A table of bulk modulus, band gap and minimum optical phonon frequency for crystals that contain selenium

We used VASP 6.6.1 with PBEsol to calculate the bulk modulus, band gap and minimum optical phonon frequency of 7 crystals that contain selenium, and the table summarizes what came out.

| crystal | bulk modulus (GPa) | band gap (eV) | min. optical phonon at Γ (cm⁻¹) |
|---|---|---|---|
| GeSnSe2 (Pm) | 46 | 0.00 | 51.53 |
| PdSe (NiAs type) | 133 | 0.00 | 87.57 |
| Ta2SeC (Imm2) | 230 | 0.00 | 106.83 |
| MgSnSe3 (R-3) | 59 | 0.15 | 59.40 |
| Mg2ZnCdSe4 (R-3m) | 70 | 0.41 | 41.95 |
| ZnCd3Se4 (Pm) | 54 | 0.59 | 33.25 |
| MgZn3CdSe5 (Imm2) | 59 | 1.16 | 36.98 |

The band gap tends to run against the minimum optical phonon frequency, being smaller for most crystals whose minimum optical phonon frequency is higher. MgSnSe3 and GeSnSe2 go against this tendency: with a minimum optical phonon frequency of 59.40 cm⁻¹, MgSnSe3 exceeds GeSnSe2 (51.53 cm⁻¹) in this respect, yet its band gap, 0.15 eV, is larger than that of GeSnSe2, 0.00 eV.